In the table, 10 films with (110) faces appear with their electron affinity and band gap. Each value was calculated with PBEsol in CP2K. The calculations started from structures that had been relaxed with r2SCAN.

```
crystal,crystal structure,film,electron affinity (eV),band gap (eV)
CsKF2(110),P4/mmm,11.4 Å,0.6,4.618
Li2SiO3(110),Cmc2_1,14.0 Å,1.4,4.333
HfO2(110),I4_1/amd,4.2 Å,2.4,2.972
HfSi2C3(110),Cmc2_1,5.0 Å,2.7,0.971
TlPbI3(110),Cmcm,13.1 Å,3.7,2.213
CdPb4Te5(110),I4/m,14.2 Å,3.9,0.663
AlAs(110),zinc blende,12.1 Å,4.4,0.939
Zn2CdO3(110),I4/mmm,4.5 Å,4.8,0.343
TaCrO4(110),I4_1md,9.3 Å,5.3,0.867
TiSnS4(110),Imma,10.0 Å,5.5,0.837
```

On the whole, the band gap was smaller where the electron affinity was larger. Comparing TaCrO4(110) with CdPb4Te5(110) gave a counterexample. The electron affinity of TaCrO4(110), 5.3 eV, was larger than that of CdPb4Te5(110), 3.9 eV, whereas its band gap, 0.867 eV, was larger than the 0.663 eV found for CdPb4Te5(110). Another departure appeared when TiSnS4(110) was compared with Zn2CdO3(110). Although TiSnS4(110) had a larger electron affinity (5.5 eV versus 4.8 eV), the band gap we obtained for it, 0.837 eV, was larger than that of Zn2CdO3(110), which was 0.343 eV. The largest band gap in the table belonged to CsKF2(110), at 4.618 eV, while Zn2CdO3(110) had the smallest band gap, at 0.343 eV.